# Change in volume per atom, maximum gap near the Fermi level and distance to the site's neighbours of point defects in crystals that contain selenium

The following table holds 15 point defects in crystals that contain selenium. For each of them the change in volume per atom, maximum gap near the Fermi level and distance to the site's neighbours were calculated with PBE+D3(BJ), and the program used was GPAW.

| crystal | crystal structure | defect | change in volume (%) | max. gap near the Fermi level (eV) | mean distance to neighbours (Å) |
|---|---|---|---|---|---|
| GaSe | R3m | 3.85% Br, −1.5% biaxial strain in the (0001) plane | -0.189 | 1.08 | 2.631 |
| Ga2SeS | P3m1 | Si-doped, cell of 32 atoms | -0.242 | 0.80 | 2.270 |
| Ga4Se3S | P3m1 | 8.33% I | 2.177 | 0.65 | 2.784 |
| WSeS | Cm | 25% As | -0.997 | 0.65 | 2.556 |
| WMoSe2S2 | Pm | 12.5% Cl | -1.232 | 0.62 | 2.488 |
| MoTeSe | P-6m2 | W-doped, cell of 24 atoms | 0.068 | 0.61 | 2.700 |
| WMoSe4 | P-6m2 | I-doped, cell of 24 atoms | 1.183 | 0.55 | 2.768 |
| HfSeS | P2/m | I-doped, cell of 24 atoms | 2.098 | 0.48 | 2.950 |
| Ga4TeSe3 | P3m1 | Al-doped, cell of 32 atoms | 0.064 | 0.47 | 2.571 |
| Se5S | C2 | Sb-doped, cell of 36 atoms | -0.803 | 0.39 | 2.603 |
| W2Se3S | P3m1 | 8.33% Br | 0.490 | 0.35 | 2.629 |
| Ga3InSe2S2 | P3m1 | Sn-doped, cell of 32 atoms | 1.817 | 0.35 | 2.618 |
| Mo2Te2SeS | P3m1 | Bi-doped, cell of 24 atoms | 2.585 | 0.29 | 2.807 |
| GaIn3Se4 | Pm | 8.33% Sn | 0.626 | 0.26 | 2.710 |
| Ga2TeSe | P3m1 | Sb-doped, cell of 32 atoms | -1.146 | 0.20 | 2.623 |

If we compare two crystals, the one with the larger change in volume per atom will in most cases also have the larger distance to the site's neighbours. Sn-doped Ga3InSe2S2 and W-doped MoTeSe go against this. Although Sn-doped Ga3InSe2S2 has the larger change in volume per atom of the two (1.817 % and 0.068 %), its distance to the site's neighbours of 2.618 Å is smaller than the 2.700 Å of W-doped MoTeSe. The distance to the site's neighbours is largest for I-doped HfSeS, at 2.950 Å, and smallest for Si-doped Ga2SeS, at 2.270 Å.